Calculated density of states near the Fermi level, mean nearest-neighbour distance and work function of films that contain silicon

For 11 films that contain silicon, I calculated the density of states near the Fermi level, mean nearest-neighbour distance and work function with optB88-vdW, using SIESTA 5.4.2. The values are collected below.

```
crystal          crystal structure                     film  DOS within 0.2 eV of the Fermi level (states/eV per atom)  mean nearest-neighbour distance (Å)  work function (eV)
V2Co3Si4(111)                    –    9 Å, V at the surface                                                       0.47                                2.312               2.836
Fe2Co3Si4(111)                   –   9 Å, Fe at the surface                                                       0.37                                2.294               3.714
Co3W2Si4(111)                    –    9 Å, W at the surface                                                       0.56                                2.325               3.958
TiMoSi2(100)                P2_1/m                    9.7 Å                                                       0.78                                2.527               4.000
NiPdSi2(010)                     –  12 Å, Pd at the surface                                                       0.45                                2.360               4.347
Ni2PdIrSi4(010)                  –  12 Å, Ir at the surface                                                       0.43                                2.331               4.452
Si3C(11-20)                   P3m1                   10.1 Å                                                       0.13                                2.024               4.589
Ni2SiGe(100)                Pmn2_1                   10.2 Å                                                       0.40                                2.311               4.633
Ni2PdPtSi4(010)                  –  12 Å, Pt at the surface                                                       0.47                                2.354               4.663
NiSi(100)                     Pnma                   10.3 Å                                                       0.41                                2.302               4.788
CoSi2(111)                       –   9 Å, Si at the surface                                                       0.53                                2.325               5.091
```

The mean nearest-neighbour distance ranges from 2.024 Å for Si3C(11-20) to 2.527 Å for TiMoSi2(100). On the whole, the mean nearest-neighbour distance follows the density of states near the Fermi level: where the density of states near the Fermi level is higher, the mean nearest-neighbour distance is usually larger too. This does not hold for Co3W2Si4(111) and NiPdSi2(010). Although the density of states near the Fermi level of Co3W2Si4(111) is higher (0.56 states/eV per atom compared with 0.45 states/eV per atom), its mean nearest-neighbour distance is smaller (2.325 Å compared with 2.360 Å).